For 14 crystals of space group R3m we calculated the minimum direct gap and effective electron mass with SCAN, using VASP, and the results are collected in the following table. The calculations start from structures that had already been relaxed with PBE.

```
crystal     minimum direct gap (eV)  electron mass (mₑ)
Hf2Si3C5                       1.07                0.75
ScAlSb2                        1.49                0.65
Al2AsP                         2.59                0.33
Y3Sc3GaN7                      1.41                0.32
Si4SnC5                        2.38                0.30
Si4GeC5                        3.09                0.30
Y3Sc3AlN7                      1.42                0.27
Mg2Zn2CdO5                     1.02                0.26
Ge4SnTe4S                      0.71                0.26
Mg2PCl                         0.60                0.25
NaBS2                          0.87                0.23
Al5Sb4P                        0.50                0.16
Al2SbAs                        0.68                0.11
Al3Ga4As7                      0.83                0.06
```

The minimum direct gap spans from 0.50 eV for Al5Sb4P to 3.09 eV for Si4GeC5. Crystals with a larger effective electron mass mostly have a larger minimum direct gap as well. Hf2Si3C5 and Si4GeC5 go against this. Although Hf2Si3C5 has the larger effective electron mass of the two, 0.75 mₑ against 0.30 mₑ, its minimum direct gap is smaller, 1.07 eV against 3.09 eV. We find a further case in Mg2PCl and Al3Ga4As7. With 0.25 mₑ, the effective electron mass of Mg2PCl is larger than the 0.06 mₑ of Al3Ga4As7, yet the minimum direct gap of Mg2PCl, 0.60 eV, is smaller than that of Al3Ga4As7, 0.83 eV. Averaged over the 3 crystals that contain silicon, the minimum direct gap is 2.18 eV. For the rest it is 1.10 eV.